We calculated the distance to the site's neighbours and substitution energy of 12 point defects in crystals that contain tin with r2SCAN+rVV10, using VASP 6.6.1. The table collects the results.

| crystal | crystal structure | defect | mean distance to neighbours (Å) | substitution energy (eV) |
|---|---|---|---|---|
| SnTeSe | – | In-doped, sheet, cell of 24 atoms | 2.866 | -0.26 |
| HfPt2SnSe8 | P2/m | Ga-doped, cell of 24 atoms | 2.623 | 0.00 |
| Sn3Te4 | R-3m | Bi-doped, cell of 28 atoms | 3.145 | 0.07 |
| SnSb2Te4 | R-3m | Al-doped, cell of 28 atoms | 2.944 | 0.33 |
| Ge3SnSe3S | Pm | Bi-doped, cell of 32 atoms | 2.785 | 0.60 |
| SnPbTe2 | Amm2 | Ga-doped, cell of 24 atoms | 3.049 | 0.63 |
| PtSnSe4 | P-3m1 | Sb-doped, cell of 24 atoms | 2.756 | 0.85 |
| SnSeS | P3m1 | Bi-doped, cell of 24 atoms | 2.730 | 1.28 |
| SnO | P4/nmm | P-doped, cell of 32 atoms | 1.952 | 1.30 |
| SnSe2 | CdI2 type | Li-doped, cell of 27 atoms | 2.718 | 1.76 |
| SnS2 | CdI2 type | As-doped, cell of 27 atoms | 2.511 | 1.99 |
| Si4SnC5 | Cm | P-doped, cell of 30 atoms | 2.158 | 2.46 |

The substitution energy ranges from -0.26 eV for In-doped SnTeSe up to 2.46 eV for P-doped Si4SnC5. Crystals with a larger distance to the site's neighbours mostly have a lower substitution energy. Ga-doped SnPbTe2 and Ga-doped HfPt2SnSe8 go against this. Ga-doped SnPbTe2 has the larger distance to the site's neighbours, 3.049 Å to 2.623 Å, while its substitution energy of 0.63 eV is higher than the 0.00 eV of Ga-doped HfPt2SnSe8. Neutral defects only, with atoms exchanged with the pure elements.